Crystals of space group Cm compared by mean nearest-neighbour distance and minimum direct gap

Below are 10 crystals of space group Cm with their mean nearest-neighbour distance and minimum direct gap, as calculated using VASP 6.6.1 with r2SCAN. Mean atomic mass in the table comes from the chemical formula, not from the calculations.

```
crystal,mean nearest-neighbour distance (Å),mean atomic mass (u),minimum direct gap (eV)
ZrSn2Pb3O9,2.1159,72.95,3.6
Ta2Nb4O15,1.9223,46.36,3.2
LuAlO3,1.9241,49.99,2.9
Al3GaP4,2.3668,34.32,2.2
Si7Ge9,2.3949,53.14,0.7
GeAs2Te2S2,2.4072,77.40,0.4
AlIn5Sb6,2.7819,110.97,0.3
Si11Sn,2.3571,35.64,0.3
Zr2Ti2SeS7,2.4408,48.46,0.3
Sn4Pb2Se5S,2.8611,109.68,0.2
```

Mean nearest-neighbour distance ranges from 1.9223 Å for Ta2Nb4O15 up to 2.8611 Å for Sn4Pb2Se5S. Crystals with a larger minimum direct gap mostly have a smaller mean nearest-neighbour distance, though not in every case. Compare Si7Ge9 with Si11Sn. The minimum direct gap of Si7Ge9 is larger (0.7 eV against 0.3 eV), yet its mean nearest-neighbour distance (2.3949 Å) is larger than that of Si11Sn (2.3571 Å).

Some of these crystals exist only on paper, and calculations like these do not tell which ones can be made.